For 8 crystals with the antifluorite structure, the bulk modulus and band gap were calculated with LDA. The calculations were run in the unnamed plane-wave code, and the results are collected in the table below. The mean atomic mass requires no calculation of the crystal. It is fixed by the composition.

| crystal | mean atomic mass (u) | bulk modulus (GPa) | band gap (eV) |
|---|---|---|---|
| Li2S | 15.3 | 46.1 | 3.1 |
| Na2S | 26.0 | 33.6 | 2.5 |
| Li2Se | 31.0 | 38.5 | 2.7 |
| K2O | 31.4 | 38.0 | 2.0 |
| K2S | 36.8 | 23.5 | 2.3 |
| Li2Te | 47.2 | 29.7 | 2.3 |
| Na2Te | 57.9 | 22.9 | 2.1 |
| K2Te | 68.6 | 16.8 | 2.1 |

- Crystals with a higher mean atomic mass tend to have a smaller band gap.
- The tendency does not hold for Li2Te and K2O. Of the two, Li2Te has the higher mean atomic mass, at 47.2 u compared with 31.4 u. Its band gap, however, is larger: 2.3 eV compared with 2.0 eV.
- A mean band gap of 2.7 eV is found for the 3 crystals that contain lithium. The rest of the table gives a mean of 2.2 eV.
- The band gap decreases at every step of the series Li2S 3.1 eV, Na2S 2.5 eV, K2S 2.3 eV.